Poisson's ratio and longitudinal speed of sound of crystals of four elements

The following table gives the Poisson's ratio and longitudinal speed of sound of 16 crystals of four elements, as calculated with PBEsol in VASP 6.6.1.

| crystal | structure | Poisson's ratio | longitudinal speed of sound (km/s) |
|---|---|---|---|
| NaYSO | Pmm2 | 0.3977 | 3.8 |
| Mg2HfSiAs4 | I-4 | 0.3874 | 4.2 |
| CdHg2SeS2 | Cmc2_1 | 0.3773 | 3.3 |
| TiTaAlW | F-43m | 0.3603 | 4.8 |
| BaZnC2O6 | R-3m | 0.3536 | 5.2 |
| CuTeCN | R3m | 0.3501 | 3.9 |
| NaLaTa2O6 | Fm-3m | 0.3440 | 6.2 |
| Ba2CuAgO3 | Cm | 0.3423 | 3.6 |
| Mg3Zn3Te5Se | P31m | 0.3382 | 3.7 |
| HfGeSn2O8 | P2/m | 0.2942 | 6.8 |
| YSc3Pt4Sb4 | P-43m | 0.2935 | 4.6 |
| Cs2NaScF6 | Fm-3m | 0.2738 | 3.9 |
| Sn4PbTe4Se | I4/mmm | 0.2581 | 3.5 |
| Ga4SbAs2P | I-42m | 0.2437 | 4.9 |
| YSc2InN4 | Cmmm | 0.2420 | 7.7 |
| Cs2Mg2SbP | P4mm | 0.2008 | 3.2 |

Of the crystals in the table, NaYSO had the highest Poisson's ratio, at 0.3977, and Cs2Mg2SbP the lowest, at 0.2008. Within this set of crystals, the Poisson's ratio and the longitudinal speed of sound showed no clear connection. With values of Poisson's ratio of 0.2942 and 0.2935, HfGeSn2O8 and YSc3Pt4Sb4 were almost alike in this respect, yet their longitudinal speed of sound was clearly different: 6.8 km/s for HfGeSn2O8 and 4.6 km/s for YSc3Pt4Sb4. Separating the 3 crystals that contain antimony from the others gave a mean Poisson's ratio of 0.2460 for the former and 0.3322 for the latter.